### Volume per atom and density across crystals of space group I4/mmm, calculated values

The table below lists the volume per atom and density of 16 crystals of space group I4/mmm, which I calculated with PBE in VASP. Unlike the calculated columns, the mean atomic mass needs nothing beyond the formula.

```
crystal   volume per atom (Å³)  density (g/cm³)  mean atomic mass (u)
SrPb2                    34.42             8.07                167.34
Ti2Re2Pb                 19.58            11.46                135.07
Cs3S                     45.21             3.96                107.70
Ru2Sn                    16.10            11.03                106.95
AuAs3                    19.65             8.91                105.43
SnPb2S3                  26.46             6.58                104.88
GaSn2                    25.16             6.76                102.38
Sr                       54.44             2.67                 87.62
Ti2Pd                    16.18             6.92                 67.38
Sc2Br                    29.56             3.18                 56.61
Al3SiSe4                 20.43             4.32                 53.11
Zn2SbO4                  13.34             5.63                 45.22
Ti5Si                    19.49             3.80                 44.57
Mg7Te                    44.44             1.39                 37.22
Mg3Si                    20.13             2.08                 25.25
Li3B4                    10.22             1.49                  9.15
```

The data show a positive link between density and mean atomic mass, although some crystals may not follow it. I find that Ti2Pd and Cs3S break the tendency. Ti2Pd has the higher density (6.92 g/cm³ to 3.96 g/cm³), while its mean atomic mass, 67.38 u, is lower than that of Cs3S, 107.70 u. The volume per atom of Cs3S is 45.21 Å³, while that of Ti2Pd is 16.18 Å³. This is why Cs3S is less dense than Ti2Pd despite its heavier atoms. A further counterexample is Zn2SbO4 compared with Sr. The density of Zn2SbO4 is higher (5.63 g/cm³ vs. 2.67 g/cm³), while its mean atomic mass of 45.22 u is lower than the 87.62 u I computed for Sr. The atoms of Sr are heavier than those of Zn2SbO4, yet Sr is less dense. Each atom takes up more room (54.44 Å³ against 13.34 Å³), and that explains it. Taking only the 3 crystals that contain lead, I get a mean density of 8.70 g/cm³, compared with 4.78 g/cm³ for all other entries.